The volume per atom and density of 13 crystals that contain oxygen were calculated with PET-OMAD-S+D3(BJ) in UPET 0.3.1 and are gathered in the table that follows. The mean atomic mass needs no calculation of this kind, since it is fixed by the formula of each crystal.

```
crystal    structure  volume per atom (Å³)  mean atomic mass (u)  density (g/cm³)
TiO2        I4_1/amd                  11.1                    27              4.0
MgZnO2        P6_3mc                  11.6                    30              4.3
NaNbO3        P4/mbm                  11.6                    33              4.7
YAlO3           P3m1                  11.4                    33              4.8
ZrTiO4          Cmmm                  11.3                    34              5.0
SrTiO3        I4/mcm                  11.5                    37              5.3
Ta2O5         I4/mmm                  18.7                    63              5.6
NbSbO4          Pnna                  13.2                    46              5.8
HfSiO4      I4_1/amd                  10.6                    45              7.1
Ba2LaTaO6      Fm-3m                  16.1                    69              7.1
HfSnO4      I4_1/amd                  12.7                    60              7.9
Hf2GeSnO8       Immm                  11.4                    56              8.2
PbO2            Pbcn                  13.5                    80              9.8
```

Crystals with a higher density tend to have a higher mean atomic mass as well, though the trend is not strict. Not every pair follows it, however. For HfSiO4 the density is 7.1 g/cm³ and for Ta2O5 it is 5.6 g/cm³, so HfSiO4 has the higher density, but its mean atomic mass of 45 u is lower than the 63 u found for Ta2O5. The lower density of Ta2O5 follows from its atoms taking up more room than those of HfSiO4, 18.7 Å³ against 10.6 Å³ per atom, which outweighs their greater mass. Hf2GeSnO8 is also an exception when set beside Ba2LaTaO6, because its density of 8.2 g/cm³ is higher than the 7.1 g/cm³ of Ba2LaTaO6 while its mean atomic mass of 56 u is lower than the 69 u of Ba2LaTaO6. Ba2LaTaO6 is less dense than Hf2GeSnO8 despite its heavier atoms, and the reason is the room each atom takes up: 16.1 Å³ against 11.4 Å³. A mean density of 7.7 g/cm³ is found for the 3 crystals that contain hafnium, compared with 5.6 g/cm³ for all other entries. At 9.8 g/cm³, the density of PbO2 is the highest listed, whereas that of TiO2, at 4.0 g/cm³, is the lowest.